**Calculated density and volume per atom of crystals that contain aluminium**

The table lists the density and volume per atom of 12 crystals that contain aluminium, calculated with PET-OMat-S in UPET.

```
crystal               density (g/cm³)  volume per atom (Å³)
MnAl4 (Im-3m)                     3.1                  17.7
AlAg (P-3m1)                      6.6                  17.1
AlGa2InSb4 (P1)                   5.0                  31.6
InAlN2 (I-42d)                    5.4                  13.1
GaAlN2 (Cm)                       4.6                  11.2
AlCuTeS (I2_12_12_1)              4.5                  23.0
AlCu3 (Pmmn)                      7.3                  12.4
ZnAl2GeN4 (Pm)                    4.6                  11.2
TiAl3Ni3W (R3m)                   7.5                  13.5
AlHO2 (Pa-3)                      3.6                   6.9
Al6Co2Ni (P-31m)                  4.6                  13.7
ScAlGaInN4 (Pm)                   5.0                  13.1
```

The highest density in the table belongs to TiAl3Ni3W (7.5 g/cm³), the lowest to MnAl4 (3.1 g/cm³). Knowing the volume per atom of a crystal in this table says little about its density. Density is the mean atomic mass divided by the volume per atom. With mass in u and volume in Å³, multiplying by 1.6605 gives g/cm³. TiAl3Ni3W (volume per atom 13.5 Å³) and Al6Co2Ni (volume per atom 13.7 Å³) are close in volume per atom but differ clearly in density, 7.5 g/cm³ against 4.6 g/cm³.